Crystals that contain lead and their calculated density of states near the Fermi level and density

This table covers 18 crystals that contain lead. For each crystal it gives the density of states near the Fermi level and density. The values come from calculations with AM05, run in VASP.

```
crystal      structure  DOS within 0.2 eV of the Fermi level (states/eV per atom)  density (g/cm³)
Pt4GePb          P-6m2                                                      0.567             17.8
ThRu2Pb2        I4/mmm                                                      0.527             12.7
HgPdPb4           I422                                                      0.403             12.3
Fe2CoPb          F-43m                                                      0.814             11.6
Ru3Pb2Se2         R-3m                                                      1.064             11.0
Pd3Pb2Se2         R-3m                                                      0.431             10.1
Hf2Sn2Pb3C3        R3m                                                      0.524              9.8
Nb6GaPb           Pm-3                                                      1.499              9.7
InPbO2          P4/mmm                                                      0.303              9.1
CuPbH4          P4/mmm                                                      0.205              7.9
Ga4Pb           P4/nbm                                                      0.453              7.6
CdPbH4          P4/mmm                                                      0.126              7.3
Ge2PbC           P-6m2                                                      0.111              7.3
Ge2PbC             R3m                                                      0.115              7.2
InPbS2          P4/mmm                                                      0.290              6.6
BePbS2            R-3m                                                      0.086              6.4
Si5Pb3            Amm2                                                      0.285              5.9
CaLiPb           P-6m2                                                      0.400              5.5
```

Among these crystals, the density is highest for Pt4GePb (17.8 g/cm³). It is lowest for CaLiPb (5.5 g/cm³). Crystals with a higher density of states near the Fermi level mostly have a higher density as well. CaLiPb and Ge2PbC (P-6m2) go against this tendency. The density of states near the Fermi level of CaLiPb is higher, at 0.400 states/eV per atom against 0.111 states/eV per atom. Yet its density is lower, at 5.5 g/cm³ against 7.3 g/cm³. Likewise, Nb6GaPb has a higher density of states near the Fermi level than HgPdPb4, with 1.499 states/eV per atom against 0.403 states/eV per atom. Despite this, the density of Nb6GaPb is lower than that of HgPdPb4, with 9.7 g/cm³ against 12.3 g/cm³. HgPdPb4 and CaLiPb have nearly the same density of states near the Fermi level, 0.403 states/eV per atom and 0.400 states/eV per atom. Their density differs clearly, with 12.3 g/cm³ against 5.5 g/cm³.